Given below: change in volume per atom and distance to the site's neighbours of 14 phosphorus-doped crystals that contain sulfur. All values were calculated with PET-OMat-S+D3(BJ), using UPET 0.3.1.

```
crystal     crystal structure                                                                defect  change in volume (%)  mean distance to neighbours (Å)
CaLa2S4                 I-42d                                             P-doped, cell of 28 atoms                   0.1                            3.058
HfSnS4                   Imma                                             P-doped, cell of 24 atoms                   0.5                            2.619
Sn4SeS7                  P3m1                                             P-doped, cell of 36 atoms                  -1.0                            2.604
ZrSn2SeS5                P3m1                                             P-doped, cell of 36 atoms                  -0.4                            2.592
HfSeS                   P-3m1                                             P-doped, cell of 24 atoms                  -0.2                            2.531
Cd4SeS3                   R3m                                             P-doped, cell of 32 atoms                   0.4                            2.474
W2Mo3Se7S3                 Cm                                             P-doped, cell of 30 atoms                  -0.3                            2.443
MoS2                 P6_3/mmc                                             P-doped, cell of 24 atoms                  -0.6                            2.440
MoSeS                  P6_3mc                                             P-doped, cell of 24 atoms                  -0.4                            2.434
Mg6TeSeS4                P3m1                                             P-doped, cell of 48 atoms                   0.6                            2.420
Ga3InSe2S2               P3m1                                             P-doped, cell of 32 atoms                  -0.9                            2.326
GaS                    P6_3mc                                             P-doped, cell of 48 atoms                  -0.2                            2.309
Zn3Cd2SeS4                R3m                                             P-doped, cell of 30 atoms                   0.4                            2.305
Al2SeS                  P-6m2  P-doped, −2.25% biaxial strain in the (0001) plane, cell of 32 atoms                  -1.2                            2.295
```

The distance to the site's neighbours is largest for P-doped CaLa2S4 (3.058 Å) and smallest for P-doped Al2SeS (2.295 Å). No clear link between distance to the site's neighbours and change in volume per atom is visible here. Similar distance to the site's neighbours, different change in volume per atom: P-doped GaS has 2.309 Å and -0.2 %, P-doped Al2SeS has 2.295 Å and -1.2 %.